### Crystals that contain zinc: calculated minimum direct gap and formation energy

The table below lists the minimum direct gap and formation energy of 14 crystals that contain zinc, calculated with r2SCAN in GPAW.

```
crystal                minimum direct gap (eV)  formation energy (eV/atom)
ZnAlInO4 (Imma)                          2.771                     -2.2394
MgZn4CdO6 (P2/m)                         1.671                     -1.6677
RbZn2BBr2O3 (R32)                        4.497                     -1.9664
Ba2ZnB2O6 (R-3m)                         4.439                     -2.6958
ZnBe5Cd3Hg3S12 (P31m)                    1.238                     -0.7359
Zn2CdHg3Se6 (P3m1)                       0.160                     -0.5148
Zn2FeH6 (Fm-3m)                          2.609                      0.1171
ZnF2 (Pbcn)                              4.350                     -2.5693
CaZnO2 (I4_1/amd)                        3.672                     -2.3253
Zn3CdSe4 (P-4m2)                         1.551                     -0.8178
ZnCu2SnSeS3 (P1)                         0.384                     -0.5620
Zn3Cd3SeS5 (P3m1)                        1.661                     -0.8600
ZnF2 (rutile)                            4.194                     -2.5720
ZnPb2S3 (Immm)                           1.447                     -0.6176
```

The minimum direct gap is largest for RbZn2BBr2O3 (4.497 eV) and smallest for Zn2CdHg3Se6 (0.160 eV). For most of the crystals, a higher formation energy goes together with a smaller minimum direct gap. An exception is Zn2FeH6: its formation energy (0.1171 eV/atom) is higher than that of ZnBe5Cd3Hg3S12 (-0.7359 eV/atom), yet its minimum direct gap (2.609 eV) is larger than that of ZnBe5Cd3Hg3S12 (1.238 eV). RbZn2BBr2O3 and ZnF2 (rutile) likewise do not follow the tendency. With -1.9664 eV/atom, the formation energy of RbZn2BBr2O3 is higher than the -2.5720 eV/atom of ZnF2 (rutile), but its minimum direct gap (4.497 eV) is larger than that of ZnF2 (rutile) (4.194 eV). Those 4 crystals that contain selenium show a mean minimum direct gap of 0.939 eV, whereas the others show 3.089 eV.